The table below lists lattice parameter c, density and band gap for 9 crystals of space group P6_3/mmc that contain oxygen. All values were calculated at the AM05 level with VASP 6.6.1.

```
crystal   c (Å)  density (g/cm³)  band gap (eV)
SiO2      8.587            1.939          5.638
GeO2      9.159            2.784          2.955
TiO2      9.628            1.824          3.291
AlCuO2   11.287            5.113          1.988
CuScO2   11.324            4.606          2.371
GaCuO2   11.431            6.258          0.990
InCuO2   11.543            6.354          0.372
TlCuO2   11.663            8.091          0.000
VCuO2    12.179            6.127          0.000
```

The density ranges from 1.824 g/cm³ for TiO2 to 8.091 g/cm³ for TlCuO2. In general, the band gap is smaller where the density is higher. The relation is a tendency, not a rule. The tendency does not hold for InCuO2 compared with VCuO2. With a higher density (6.354 g/cm³, against 6.127 g/cm³ for VCuO2), InCuO2 has a larger band gap, 0.372 eV against 0.000 eV.